### Calculated maximum shift of a host atom, outward shift of the neighbours and defect formation energy for point defects in crystals that contain phosphorus

This table covers maximum shift of a host atom, outward shift of the neighbours and defect formation energy for 8 point defects in crystals that contain phosphorus. The numbers come from calculations. They were run in VASP with PBEsol.

```
crystal    crystal structure                                              defect  max. shift of a host atom (Å)  mean outward shift of neighbours (Å)  defect formation energy (eV)
MgPd5P                P4/mmm  Mg-on-Pd antisite (12-fold site), cell of 28 atoms                          0.124                                 0.017                         -0.26
Eu2Ag2AsP              P-6m2                  P-on-As antisite, cell of 24 atoms                          0.069                                -0.069                         -0.08
AlGaPN                  P3m1                   P-on-N antisite, cell of 36 atoms                          0.342                                 0.288                          0.11
SrCd2SbP                P3m1   Sb-on-Cd antisite (4-fold site), cell of 30 atoms                          0.169                                 0.164                          1.77
Al5As3P2                  Cm          As vacancy (site 1 of 3), cell of 29 atoms                          0.381                                -0.293                          3.92
In3SbP2                 P3m1                  P-on-Sb antisite, cell of 24 atoms                          0.220                                -0.179                         -0.43
RuAsP                 Pmn2_1                        As vacancy, cell of 23 atoms                          0.304                                 0.152                          3.08
AlInP2                 P-4m2                  In-on-P antisite, cell of 32 atoms                          0.325                                 0.164                          3.35
```

Among these crystals, the As vacancy in Al5As3P2 has the largest maximum shift of a host atom. The P-on-As antisite in Eu2Ag2AsP has the smallest one. The defect formation energy and the maximum shift of a host atom tend to rise together. A higher defect formation energy usually comes with a larger maximum shift of a host atom. Some crystals may not follow. An exception is the P-on-As antisite in Eu2Ag2AsP compared with the P-on-Sb antisite in In3SbP2. Its defect formation energy is higher: -0.08 eV versus -0.43 eV. Its maximum shift of a host atom is smaller: 0.069 Å versus 0.220 Å. Averages help here. The 3 crystals that contain aluminium reach a mean maximum shift of a host atom of 0.349 Å. The rest give a mean of 0.177 Å. The defect energies are for neutral defects. The reference for exchanged atoms is the pure elements.